This table gives calculated values, not measured ones: the work function and density of states near the Fermi level of 14 films with (001) faces that contain germanium, obtained with PBE in VASP.

```
crystal           crystal structure                     film  work function (eV)  DOS within 0.2 eV of the Fermi level (states/eV per atom)
YGe(001)                       Cmcm                   11.9 Å               3.218                                                      0.520
Ta3Ga2Si3Ge(001)                  –  13 Å, Ga at the surface               4.081                                                      0.479
Ta3Si3GeSn2(001)                  –  13 Å, Sn at the surface               4.151                                                      0.627
WGe(001)                      P2_13                    7.5 Å               4.255                                                      0.534
Ta2NbGe6(001)                     –  14 Å, Ta at the surface               4.374                                                      0.652
NiPdGe(001)                  P4/nmm                    6.3 Å               4.406                                                      0.131
FeGe(001)                     P2_13                    9.3 Å               4.407                                                      0.874
WGe2(001)                    I4/mmm                    8.3 Å               4.531                                                      0.660
Rh3SiGe2(001)                     –  10 Å, Si at the surface               4.591                                                      0.539
Rh3Ge2Sb(001)                     –  10 Å, Sb at the surface               4.601                                                      0.508
PtGe(001)                      Pnma                    9.3 Å               4.636                                                      0.466
NiPd2RuGe2(001)               P-4m2                    6.5 Å               4.648                                                      1.183
MnGaGe(001)                  P4/nmm                   17.6 Å               4.732                                                      0.513
Rh3Ge2As(001)                     –  10 Å, As at the surface               4.889                                                      0.537
```

The highest density of states near the Fermi level belongs to NiPd2RuGe2(001) (1.183 states/eV per atom), the lowest to NiPdGe(001) (0.131 states/eV per atom). Across these crystals, knowing the density of states near the Fermi level tells little about the work function. For YGe(001) and MnGaGe(001), the work function differs clearly (3.218 eV and 4.732 eV), although the density of states near the Fermi level is nearly the same (0.520 states/eV per atom and 0.513 states/eV per atom).